### Volume per atom and minimum optical phonon frequency for crystals that contain aluminium

13 crystals that contain aluminium, volume per atom and minimum optical phonon frequency. All values calculated with PBEsol in the unnamed plane-wave code.

\begin{tabular}{lrr}
\hline
crystal & volume per atom (Å³) & min. optical phonon at Γ (cm⁻¹) \\
\hline
AlAgO2 (P3m1) & 10.637 & -48.3 \\
LaAl2BiO6 (R32) & 10.765 & -83.8 \\
AlGa2Ag3O6 (C2/m) & 11.588 & 87.7 \\
Na2AlNiF7 (Imma) & 11.774 & 19.9 \\
Mn3AlIr4 (Im-3m) & 13.456 & 101.2 \\
TiAlRu2 (P4/mmm) & 13.668 & 158.3 \\
Al4CuIr (I422) & 14.995 & 129.6 \\
TaAl6Cu (P4/mmm) & 15.229 & 59.6 \\
NaMgAlS3 (C2/c) & 20.477 & -166.2 \\
Al5As2P3 (Imm2) & 21.372 & 82.7 \\
AlGa2InP4 (P3m1) & 21.454 & 50.9 \\
GaAlAs2 (Pmn2\_1) & 22.749 & 58.8 \\
AlGa2In2Sb5 (I-4m2) & 30.999 & 35.5 \\
\hline
\end{tabular}

In this table, minimum optical phonon frequency does not follow volume per atom in any clear way. Imaginary phonon frequencies appear in the table with a minus sign. A structure with such a frequency is not stable in the form computed. Synthesizability is not addressed here. Some of the crystals are known only on paper.